# Effective electron mass and formation energy, calculated for crystals that contain chromium

We calculated effective electron mass and formation energy for 20 crystals that contain chromium with PBEsol, running VASP. The values follow.

```
crystal     structure  electron mass (mₑ)  formation energy (eV/atom)
KCrAs2S7           C2               0.387                     -0.3665
CrCuS2           R-3m               0.795                     -0.4689
Cr2AlSbSe6         R3               0.850                     -0.4760
CrAgS2           R-3m               0.531                     -0.4844
MgCr4CdSe8      F-43m               0.229                     -0.5896
LiCrSeS            Cm               0.639                     -0.9157
CuCrO2           C2/m               0.889                     -1.4701
KCrAs2O7           C2               0.713                     -1.5341
Rb3Cr2Cl9    P6_3/mmc               2.029                     -1.5761
K3Cr2AgO8       P-3m1               2.483                     -1.8288
MgCr2NiO8        C2/m               2.356                     -1.8445
MnCr2O4        spinel               1.192                     -1.8638
MnCr2O4        I4_1md               1.130                     -1.8826
ZnCr2O4      I4_1/amd               0.902                     -1.9266
VCrO4            Cmcm               0.962                     -2.2432
CaCr2O4        spinel               1.012                     -2.3066
Mg2CrWO8         Amm2               3.200                     -2.3133
SrCrO4       I4_1/amd               1.341                     -2.4655
La2CrFeO6         R-3               1.317                     -2.6994
Rb2KCrF6        Fm-3m               2.569                     -2.8193
```

The effective electron mass is largest for Mg2CrWO8 and smallest for MgCr4CdSe8. Crystals with a higher formation energy mostly have a smaller effective electron mass. The tendency fails for Rb3Cr2Cl9 and VCrO4: formation energy -1.5761 eV/atom against -2.2432 eV/atom, effective electron mass 2.029 mₑ against 0.962 mₑ. The crystal with the higher formation energy, Rb3Cr2Cl9, has the larger effective electron mass. Averaged over the 4 crystals that contain sulfur, the effective electron mass is 0.588 mₑ, against 1.448 mₑ for the rest. For K3Cr2AgO8 and MnCr2O4 (spinel) the formation energies are nearly equal, -1.8288 eV/atom and -1.8638 eV/atom, while the effective electron masses differ clearly, 2.483 mₑ and 1.192 mₑ. These calculations do not show whether all of these crystals can be made, and some exist only on paper.